**Calculated distance to the site's neighbours, change in volume per atom and substitution energy for a set of point defects in crystals that contain nitrogen**

Below are 9 point defects in crystals that contain nitrogen with their distance to the site's neighbours, change in volume per atom and substitution energy. The values were calculated with SevenNet-0, using SevenNet 0.13.0.

<table>
<tr><th>crystal</th><th>crystal structure</th><th>defect</th><th>mean distance to neighbours (Å)</th><th>change in volume (%)</th><th>substitution energy (eV)</th></tr>
<tr><td>Al5BP2N4</td><td>P3m1</td><td>Se-doped, cell of 48 atoms</td><td>2.1564</td><td>0.383</td><td>0.5</td></tr>
<tr><td>Zr2CN</td><td>R-3m</td><td>Nb-doped, cell of 28 atoms</td><td>2.3123</td><td>−0.882</td><td>1.0</td></tr>
<tr><td>Si5GeN8</td><td>I-4</td><td>Ce-doped, cell of 28 atoms</td><td>2.2113</td><td>6.193</td><td>0.0</td></tr>
<tr><td>Sc4InN5</td><td>C2/m</td><td>O-doped, cell of 30 atoms</td><td>2.3088</td><td>−0.255</td><td>−2.7</td></tr>
<tr><td>Cu3Ag3N2</td><td>P-4m2</td><td>Cd-doped, cell of 32 atoms</td><td>2.2715</td><td>0.225</td><td>−0.3</td></tr>
<tr><td>YInN2</td><td>Imm2</td><td>Cd-doped, cell of 32 atoms</td><td>2.4826</td><td>−0.767</td><td>4.0</td></tr>
<tr><td>TaNbN2</td><td>P-6m2</td><td>Hf-doped, cell of 32 atoms</td><td>2.2511</td><td>0.525</td><td>−1.0</td></tr>
<tr><td>Si2N2O</td><td>Cmc2_1</td><td>B-doped, cell of 30 atoms</td><td>1.5697</td><td>−2.406</td><td>2.4</td></tr>
<tr><td>WN</td><td>wurtzite</td><td>Ga-doped, cell of 36 atoms</td><td>1.9743</td><td>−0.369</td><td>0.1</td></tr>
</table>

The distance to the site's neighbours is largest for Cd-doped YInN2 (2.4826 Å) and smallest for B-doped Si2N2O (1.5697 Å). The distance to the site's neighbours does not follow the change in volume per atom in any clear way in this set.